### Elastic constant C11, elastic constant C33 and mean nearest-neighbour distance of crystals that contain chlorine

Using UPET, the elastic constant C11, elastic constant C33 and mean nearest-neighbour distance were calculated at the PET-OMat-S level for 11 crystals that contain chlorine, and the values are summarised in the following table. Not all of the crystals listed need be obtainable in practice. Calculations such as these do not address that question, and some of the structures exist only on paper.

\begin{tabular}{lrrrr}
\hline
crystal & structure & C11 (GPa) & C33 (GPa) & mean nearest-neighbour distance (Å) \\
\hline
LiTaNCl & P-6m2 & 254 & 110 & 2.3379 \\
BaHfCCl & R3m & 154 & 108 & 2.5518 \\
ZrBrCl & P4/nmm & 100 & 121 & 2.8480 \\
CaClF & P4/nmm & 96 & 50 & 2.5787 \\
SrClF & P4/nmm & 83 & 65 & 2.7211 \\
Ga2PCl & R-3m & 71 & 71 & 2.6562 \\
BaClF & P4/nmm & 68 & 58 & 2.8772 \\
Li3BrCl2 & I4/mmm & 56 & 46 & 2.5356 \\
NaHgCl2 & P4/mmm & 35 & 38 & 2.9361 \\
Cs2CdPbBr5Cl & P4/mmm & 34 & 44 & 3.0650 \\
CsTlICl & P4mm & 19 & 15 & 3.2711 \\
\hline
\end{tabular}

In general, the elastic constant C11 tends to be higher where the elastic constant C33 is higher. The comparison of Ga2PCl with CaClF runs counter to this trend. Although Ga2PCl has the higher elastic constant C33 of the two (71 GPa against 50 GPa), its elastic constant C11 is lower (71 GPa against 96 GPa). LiTaNCl and BaHfCCl have almost the same elastic constant C33 (110 GPa and 108 GPa) but clearly different values of the elastic constant C11 (254 GPa and 154 GPa).